For each of 10 crystals that contain bismuth, the longitudinal speed of sound, maximum zone-centre phonon frequency without LO shift and elastic constant C44 were calculated using SevenNet-0 as implemented in SevenNet 0.13.0, and the results are collected in the following table.

| crystal | longitudinal speed of sound (km/s) | max. phonon at Γ, no LO shift (cm⁻¹) | C44 (GPa) |
|---|---|---|---|
| LaSc2BiO6 (P-3m1) | 6.0 | 679.91 | 64 |
| AlFeBi2O6 (R3) | 4.1 | 600.68 | 47 |
| Ti2RuBiO6 (R3) | 4.9 | 543.87 | 36 |
| La2TiBiO6 (R3) | 3.9 | 579.62 | 28 |
| KBiO2 (R-3m) | 3.9 | 394.00 | 24 |
| InNi2CuBi (P3m1) | 3.1 | 208.42 | 19 |
| MgHgBi (half-Heusler) | 2.4 | 113.42 | 5 |
| InAuBi (P4/nmm) | 2.4 | 106.83 | 4 |
| MgHgBi (P4/nmm) | 2.2 | 190.43 | 4 |
| RbLi2BiI6 (Fm-3m) | 2.9 | 209.62 | 3 |

The maximum zone-centre phonon frequency without LO shift and the longitudinal speed of sound are positively correlated in this set, in that a higher maximum zone-centre phonon frequency without LO shift usually goes together with a higher longitudinal speed of sound. MgHgBi (P4/nmm) and InAuBi depart from this trend: MgHgBi (P4/nmm) has the higher maximum zone-centre phonon frequency without LO shift (190.43 cm⁻¹ against 106.83 cm⁻¹), yet its longitudinal speed of sound is lower (2.2 km/s against 2.4 km/s). The longitudinal speed of sound ranges from 2.2 km/s for MgHgBi (P4/nmm) to 6.0 km/s for LaSc2BiO6.